Refractive index and band gap for crystals that contain rubidium

For 16 crystals that contain rubidium, I calculated the refractive index and band gap with PBE, using the unnamed code. The values are collected below. Band gaps calculated with PBE are usually smaller than measured ones.

```
crystal              structure  long-wavelength refractive index  band gap (eV)
Rb2Se             antifluorite                              1.83          1.789
Rb2SnBr6                 Fm-3m                              1.81          1.314
Rb2SnBr5Cl                I4mm                              1.78          1.408
Rb2SnBr3Cl3               Fmm2                              1.73          1.683
Cs3RbPt2Cl12             P-4m2                              1.72          1.986
CsRb3K2Br6                Cmmm                              1.68          3.917
Rb2SnCl6                 Fm-3m                              1.65          2.526
RbI                  rock salt                              1.65          3.776
RbZnF3        cubic perovskite                              1.58          3.695
RbBr                 rock salt                              1.57          4.190
Rb2PtF6                  P-3m1                              1.53          2.609
RbCl                 rock salt                              1.51          4.834
RbKCl2                  P4/mmm                              1.51          4.883
RbF                  rock salt                              1.44          5.515
RbGaF4                   I-4m2                              1.39          5.386
Rb2SiF6                  Fm-3m                              1.37          6.952
```

On the whole, the refractive index runs against the band gap: where the band gap is larger, the refractive index is usually lower. This does not hold for CsRb3K2Br6 and Rb2PtF6. Although the band gap of CsRb3K2Br6 is larger (3.917 eV compared with 2.609 eV), its refractive index is higher (1.68 compared with 1.53).